The surface energy and mean nearest-neighbour distance reported here for 9 films that contain palladium are calculated values. I obtained them with PET-OMat-S, as implemented in UPET, and list them in the table.

```
crystal           crystal structure   film  surface energy (J/m²)  mean nearest-neighbour distance (Å)
Ni2Pd3PtSi3(010)               Amm2  5.3 Å                   1.75                                 2.34
MnAlNiPd(110)                  P4mm  8.3 Å                   1.43                                 2.48
Cu3Pd(111)               Cu3Au type  4.3 Å                   1.43                                 2.57
TiPdSi2(010)                 Pmc2_1  4.8 Å                   1.28                                 2.44
AlGaNiPd(110)                  P4mm  6.2 Å                   1.10                                 2.51
AlPd(110)                 CsCl type  8.7 Å                   1.07                                 2.61
NiPdSn2(100)                 Pmn2_1  7.7 Å                   0.99                                 2.58
LiPd2Sn(110)                Heusler  6.6 Å                   0.83                                 2.66
Rb2Pd3Se4(010)                 Fddd  8.5 Å                   0.62                                 2.68
```

On the whole, the mean nearest-neighbour distance falls as the surface energy rises: where the surface energy is higher, the mean nearest-neighbour distance is mostly smaller. The trend breaks down for Cu3Pd(111) relative to TiPdSi2(010). Its surface energy is higher, at 1.43 J/m² against 1.28 J/m², but its mean nearest-neighbour distance is larger, at 2.57 Å against 2.44 Å. The surface energy ranges from 0.62 J/m² for Rb2Pd3Se4(010) to 1.75 J/m² for Ni2Pd3PtSi3(010).